# Computed gap between filled and empty levels, outward shift of the neighbours, defect formation energy and maximum shift of a host atom of point defects in crystals that contain oxygen

Below are gap between filled and empty levels, outward shift of the neighbours, defect formation energy and maximum shift of a host atom for 13 point defects in crystals that contain oxygen. Every value comes from PBEsol calculations done in VASP 6.6.1.

| crystal | crystal structure | defect | gap between filled and empty levels (eV) | mean outward shift of neighbours (Å) | defect formation energy (eV) | max. shift of a host atom (Å) |
|---|---|---|---|---|---|---|
| MgZnO2 | P3m1 | Zn-on-Mg antisite, −1.5% biaxial strain in the (0001) plane, cell of 36 atoms | 1.61 | 0.011 | 2.41 | 0.019 |
| HfO2 | I4_1/amd | O vacancy, cell of 29 atoms | 1.27 | −0.010 | 1.36 | 0.041 |
| AlGaIn2O6 | P-6m2 | O vacancy (next to 3 Ga), cell of 29 atoms | 1.55 | −0.102 | 4.38 | 0.104 |
| Zn2GeSnO6 | R3 | Zn-on-Ge antisite, cell of 40 atoms | 0.00 | 0.113 | 4.29 | 0.179 |
| Na4SiO4 | P-1 | Na vacancy (site 1 of 4), cell of 35 atoms | 0.00 | 0.106 | 3.65 | 0.189 |
| Zn2CdO3 | Cm | Zn-on-Cd antisite (site 2 of 2), cell of 36 atoms | 0.22 | −0.183 | −0.95 | 0.195 |
| MgZn4O5 | I-4 | Zn vacancy, cell of 29 atoms | 0.00 | 0.208 | 5.76 | 0.221 |
| MgSc2O4 | spinel | Sc vacancy, cell of 27 atoms | 0.00 | 0.232 | 13.31 | 0.259 |
| LaCuO2 | R-3m | La vacancy, cell of 31 atoms | 0.00 | 0.320 | 10.94 | 0.320 |
| SrBi2O6 | P-31m | O vacancy, cell of 26 atoms | 0.83 | 0.053 | 1.82 | 0.394 |
| Ag5IO6 | R-3c | I-on-Ag antisite (6-fold site), cell of 24 atoms | 0.21 | −0.002 | 0.38 | 0.436 |
| CaTi4P6O24 | R-3 | Ti vacancy (site 1 of 2), cell of 34 atoms | 0.04 | 0.162 | 17.22 | 0.515 |
| CoAgO2 | R-3m | O vacancy, cell of 27 atoms | 0.43 | −0.207 | 3.05 | 0.648 |

At the top of the range sits the La vacancy in LaCuO2, with an outward shift of the neighbours of 0.320 Å. The O vacancy in CoAgO2 is at the bottom with −0.207 Å. Set side by side, gap between filled and empty levels and outward shift of the neighbours mostly run against each other, a larger gap between filled and empty levels going with a smaller outward shift of the neighbours. An exception is the Zn-on-Mg antisite in MgZnO2 against the Zn-on-Cd antisite in Zn2CdO3. Its gap between filled and empty levels is larger (1.61 eV against 0.22 eV), yet its outward shift of the neighbours is larger (0.011 Å against −0.183 Å).

Defect energies are for neutral defects, with atoms exchanged with the pure elements.